### Films with (010) faces that contain phosphorus: computed band gap and surface energy

We calculate the band gap and surface energy of 17 films with (010) faces that contain phosphorus with PBEsol, using Quantum ESPRESSO, and collect the results in the table below.

```
crystal,crystal structure,film,band gap (eV),surface energy (J/m²)
GaIn2AsP2(010),Imm2,12.3 Å,0.88,0.715
Ga3AsP2(010),Imm2,17.5 Å,0.80,0.881
AlGa2AsP2(010),Cm,5.9 Å,0.28,0.906
Nb6AsP5(010),Imm2,10.0 Å,0.00,2.916
Al3Ga2AsP4(010),Cm,7.8 Å,1.17,0.894
Ga3SbAsP(010),Imm2,4.1 Å,0.84,0.537
MoP2(010),Cmc2_1,22.3 Å,0.00,1.589
Al2B3P5(010),Cm,5.1 Å,0.15,1.165
Pd3P(010),Pnma,3.7 Å,0.00,1.596
Ga5SbAs2P2(010),Cm,6.0 Å,0.15,0.732
Al6SbAs3P2(010),Cm,18.1 Å,0.61,0.905
Al2GaAsP2(010),Imm2,7.8 Å,1.07,0.879
Al6SbAsP4(010),Cm,6.0 Å,0.00,1.014
WP2(010),Cmc2_1,5.6 Å,0.00,1.664
Ga2AsP(010),Cm,17.6 Å,1.11,0.697
AlGaIn3P5(010),Imm2,6.0 Å,0.26,0.828
Ga3In2As3P2(010),Imm2,4.1 Å,1.13,0.556
```

The surface energy and the band gap tend to run in opposite directions: where the surface energy is higher, the band gap is usually smaller. Al3Ga2AsP4(010) departs from this tendency. Its surface energy is higher than that of Ga3SbAsP(010) (0.894 J/m² against 0.537 J/m²), but its band gap is larger (1.17 eV against 0.84 eV). Nb6AsP5(010) has the highest surface energy in the table (2.916 J/m²), and Ga3SbAsP(010) has the lowest surface energy (0.537 J/m²).